### Results for films with (100) faces: electron affinity and minimum direct gap

The table lists electron affinity and minimum direct gap for 9 films with (100) faces. We compute all values with HSE06@PBE in GPAW 26.7.0. The structures come from an earlier relaxation with PBEsol, a different method from the one used here.

| crystal | crystal structure | film | electron affinity (eV) | minimum direct gap (eV) |
|---|---|---|---|---|
| SiGe(100) | C2/c | 9.6 Å, H-capped | 3.3 | 1.7 |
| Al2InP3(100) | I-4m2 | 5.9 Å | 4.8 | 1.4 |
| Te8Se(100) | C2 | 14.8 Å | 4.0 | 0.9 |
| SiO2(100) | I4_1/amd | 7.0 Å | 2.2 | 6.6 |
| Al2GaAsP2(100) | Imm2 | 11.7 Å | 4.1 | 2.1 |
| AlGaAg2As2I2(100) | C2 | 9.2 Å | 4.1 | 1.5 |
| HfSnS4(100) | P2_1 | 12.4 Å | 5.7 | 1.4 |
| AlGa4As5(100) | Imm2 | 4.0 Å | 3.4 | 2.3 |
| ZnSiN2(100) | Pna2_1 | 13.1 Å | 3.0 | 3.5 |

For the minimum direct gap, SiO2(100) leads the table with 6.6 eV, and Te8Se(100) comes last with 0.9 eV. The minimum direct gap and the electron affinity tend to move in opposite directions: a larger minimum direct gap usually comes with a smaller electron affinity. Not every pair follows the pattern. For Al2InP3(100) and Te8Se(100), the minimum direct gaps are 1.4 eV and 0.9 eV, so Al2InP3(100) has the larger minimum direct gap, yet the electron affinities are 4.8 eV and 4.0 eV, and the electron affinity of Al2InP3(100) is the larger one.